# Debye temperature and Young's modulus in a set of crystals that contain hafnium

Listed below are 16 crystals that contain hafnium together with their Debye temperature and Young's modulus, as obtained from calculations with PBEsol in SIESTA.

```json
[
  {"crystal": "HfTiS4", "structure": "I-4", "elastic Debye temperature (K)": 163.11, "Young's modulus (GPa)": 20},
  {"crystal": "Hf2CdAg", "structure": "P4mm", "elastic Debye temperature (K)": 254.37, "Young's modulus (GPa)": 135},
  {"crystal": "HfInAu", "structure": "half-Heusler", "elastic Debye temperature (K)": 255.00, "Young's modulus (GPa)": 149},
  {"crystal": "HfNbO4", "structure": "I-4m2", "elastic Debye temperature (K)": 264.20, "Young's modulus (GPa)": 68},
  {"crystal": "HfSnS4", "structure": "Imma", "elastic Debye temperature (K)": 264.88, "Young's modulus (GPa)": 66},
  {"crystal": "HfPtSi", "structure": "half-Heusler", "elastic Debye temperature (K)": 309.55, "Young's modulus (GPa)": 191},
  {"crystal": "HfCoSi", "structure": "half-Heusler", "elastic Debye temperature (K)": 311.72, "Young's modulus (GPa)": 138},
  {"crystal": "HfSe", "structure": "NiAs type", "elastic Debye temperature (K)": 354.50, "Young's modulus (GPa)": 229},
  {"crystal": "HfAlCu", "structure": "half-Heusler", "elastic Debye temperature (K)": 365.11, "Young's modulus (GPa)": 177},
  {"crystal": "HfSO", "structure": "P2_13", "elastic Debye temperature (K)": 370.00, "Young's modulus (GPa)": 166},
  {"crystal": "Hf2SN2", "structure": "P6_3/mmc", "elastic Debye temperature (K)": 388.61, "Young's modulus (GPa)": 206},
  {"crystal": "HfPbO3", "structure": "cubic perovskite", "elastic Debye temperature (K)": 422.28, "Young's modulus (GPa)": 248},
  {"crystal": "Hf3TaC4", "structure": "Pm-3m", "elastic Debye temperature (K)": 575.27, "Young's modulus (GPa)": 511},
  {"crystal": "HfNbN2", "structure": "P-6m2", "elastic Debye temperature (K)": 588.34, "Young's modulus (GPa)": 446},
  {"crystal": "Hf3MoC4", "structure": "Pm-3m", "elastic Debye temperature (K)": 590.35, "Young's modulus (GPa)": 484},
  {"crystal": "HfMoN2", "structure": "P-6m2", "elastic Debye temperature (K)": 609.55, "Young's modulus (GPa)": 482}
]
```

The Young's modulus ranges from 20 GPa for HfTiS4 to 511 GPa for Hf3TaC4. In general, the Young's modulus is higher where the Debye temperature is higher. Against this tendency, HfSnS4 has a higher Debye temperature than Hf2CdAg (264.88 K and 254.37 K) but a lower Young's modulus (66 GPa and 135 GPa). The comparison between HfSO and HfPtSi yields an additional exception, since HfSO combines the higher Debye temperature (370.00 K versus 309.55 K) with a Young's modulus that is lower than that of HfPtSi (166 GPa versus 191 GPa). The 3 crystals that contain nitrogen have a mean Young's modulus of 378 GPa, compared with 199 GPa for the remaining ones.